### Point defects in crystals that contain tungsten and their maximum atomic spin moment and gap between filled and empty levels

The maximum atomic spin moment and gap between filled and empty levels shown here for 6 point defects in crystals that contain tungsten were obtained by calculation, with r2SCAN+rVV10 as the method and the unnamed code as the program. The crystal structures were relaxed beforehand with r2SCAN.

| crystal | crystal structure | defect | max. spin moment of an atom (μB) | gap between filled and empty levels (eV) |
|---|---|---|---|---|
| ZnWO4 | P2/c | P-doped, cell of 24 atoms | 0.32 | 1.23 |
| Li2CuWMoO8 | P1 | Li vacancy (site 1 of 2), cell of 25 atoms | 0.71 | 0.02 |
| WMoSe2S2 | – | Bi-doped, sheet, cell of 36 atoms | 0.14 | 0.28 |
| SrWO4 | I4_1/a | P-doped, cell of 24 atoms | 0.32 | 0.80 |
| Cu2WP2Cl2 | – | P vacancy, sheet, cell of 27 atoms | 0.31 | 0.38 |
| WMoO6 | P4cc | Mo vacancy, cell of 31 atoms | 0.32 | 0.31 |

In this set, the maximum atomic spin moment does not follow the gap between filled and empty levels in any recognisable way. The maximum atomic spin moment spans from 0.14 μB for Bi-doped WMoSe2S2 up to 0.71 μB for the Li vacancy in Li2CuWMoO8.